Computed density and volume per atom of crystals that contain beryllium

The table lists density and volume per atom for 12 crystals that contain beryllium, calculated at the PBE level with the unnamed code. The formula alone fixes the mean atomic mass, so this column is not a computed result.

| crystal | density (g/cm³) | mean atomic mass (u) | volume per atom (Å³) |
|---|---|---|---|
| Be2H3 (P1) | 0.705 | 4.2 | 9.91 |
| Be3S2 (R-3m) | 2.435 | 18.2 | 12.44 |
| Be7Te (P-62m) | 3.167 | 23.8 | 12.50 |
| Zn4BeO (P4/mmm) | 5.689 | 47.8 | 13.94 |
| NaBe3 (Pmmn) | 1.343 | 12.5 | 15.46 |
| BeS2 (I4/mmm) | 2.486 | 24.4 | 16.28 |
| Be3Se2O (P6_3/mmc) | 3.177 | 33.5 | 17.51 |
| BeTe (WC type) | 5.635 | 68.3 | 20.13 |
| BeSe4 (P4/mmm) | 4.661 | 65.0 | 23.15 |
| BeAl2 (P6_222) | 1.415 | 21.0 | 24.64 |
| BeTl3 (Cu3Au type) | 9.897 | 155.5 | 26.10 |
| Zn3BeTe4 (P-43m) | 5.370 | 89.4 | 27.66 |

As a rule, though not strictly, mean atomic masses and volumes per atom rise together in this table. Compare Zn4BeO with BeAl2: the mean atomic mass is 47.8 u against 21.0 u, while the volume per atom is 13.94 Å³ against 24.64 Å³, so the volume per atom of Zn4BeO is smaller despite its higher mean atomic mass. Among these crystals, the largest volume per atom belongs to Zn3BeTe4 and the smallest volume per atom to Be2H3.